## A table of volume per atom and formation energy for crystals of three elements

This table gives calculated values of volume per atom and formation energy for 11 crystals of three elements. The calculations were done with PBEsol in the unnamed code. The mean atomic mass is fixed by the formula alone, so it does not depend on the calculations.

| crystal | structure | mean atomic mass (u) | volume per atom (Å³) | formation energy (eV/atom) |
|---|---|---|---|---|
| ScB2N3 | C2/m | 18.10 | 8.8 | -1.04 |
| B3Sb2P | Cmc2_1 | 51.15 | 15.4 | 0.13 |
| HfSiC2 | Cm | 57.65 | 12.7 | -0.07 |
| Hf3WSi8 | Amm2 | 78.67 | 15.4 | -0.48 |
| HfTiO4 | P-4m2 | 48.39 | 10.3 | -3.22 |
| CuSiO3 | Imm2 | 27.93 | 8.6 | -1.76 |
| Ga3In5Ir4 | P-43m | 129.35 | 19.6 | -0.17 |
| AlInC | half-Heusler | 51.27 | 16.1 | 1.16 |
| GaCuSe2 | R-3m | 72.80 | 22.4 | -0.19 |
| CoNiGe4 | R-3m | 68.02 | 14.8 | -0.23 |
| CsCd4As3 | R-3m | 100.91 | 27.3 | -0.22 |

The volume per atom ranges from 8.6 Å³ for CuSiO3 up to 27.3 Å³ for CsCd4As3. In most cases, a crystal whose volume per atom is larger also has a higher mean atomic mass. Not every pair follows this. The mean atomic mass of B3Sb2P (51.15 u) is lower than that of HfSiC2 (57.65 u), even though B3Sb2P has a larger volume per atom, 15.4 Å³ against 12.7 Å³.